The following table collects the minimum direct gap and surface energy for 12 films that contain tin. Every entry comes from a calculation with PBEsol in VASP 6.6.1.

| crystal | crystal structure | film | minimum direct gap (eV) | surface energy (J/m²) |
|---|---|---|---|---|
| GeSnO4(001) | P2_1/c | 9.8 Å | 0.89 | 1.456 |
| Cs2SnI6(111) | Fm-3m | 6.7 Å | 0.58 | 0.059 |
| Sn4Pb2Te3Se3(110) | P2/m | 3.8 Å | 0.26 | 0.485 |
| CdSnO3(001) | Pnma | 11.0 Å | 0.85 | 1.208 |
| SnPb2S3(001) | Immm | 12.4 Å | 0.64 | 0.360 |
| Mg2SnO4(010) | Pbam | 4.9 Å | 3.21 | 1.115 |
| Na2CdSnTe4(100) | I-42m | 12.3 Å | 0.80 | 0.187 |
| SnO2(001) | Pa-3 | 5.1 Å | 1.19 | 1.484 |
| GeSnPbC(11-20) | R3m | 8.1 Å | 0.36 | 0.680 |
| Sn2TeS(010) | Cm | 6.4 Å | 0.30 | 0.423 |
| Sn2IF3(110) | Cmcm | 12.2 Å | 2.63 | 0.175 |
| MgSnPbSe3(11-20) | P3m1 | 4.1 Å | 2.06 | 0.242 |

There is no obvious tendency linking minimum direct gap and surface energy among these crystals.